The lattice parameter a and minimum direct gap in the following table are calculated values. They were obtained with PBE+D3(BJ) in GPAW 26.7.0 for 7 crystals of space group Pmm2 that contain nitrogen.

```
crystal    a (Å)  minimum direct gap (eV)
Ti2BrN2Cl  3.300                      0.6
HfTiN2Cl2  3.376                      1.0
ZrTiN2Cl2  3.392                      1.0
TiSnN2Cl2  3.412                      1.5
ZrTiBr2N2  3.477                      1.0
Zr2BrN2Cl  3.558                      1.8
ZrTiI2N2   3.625                      0.4
```

The lattice parameter a ranges from 3.300 Å for Ti2BrN2Cl to 3.625 Å for ZrTiI2N2. No clear connection between the minimum direct gap and the lattice parameter a can be seen in this table. The 4 crystals that contain zirconium have a mean lattice parameter a of 3.513 Å, the others one of 3.363 Å.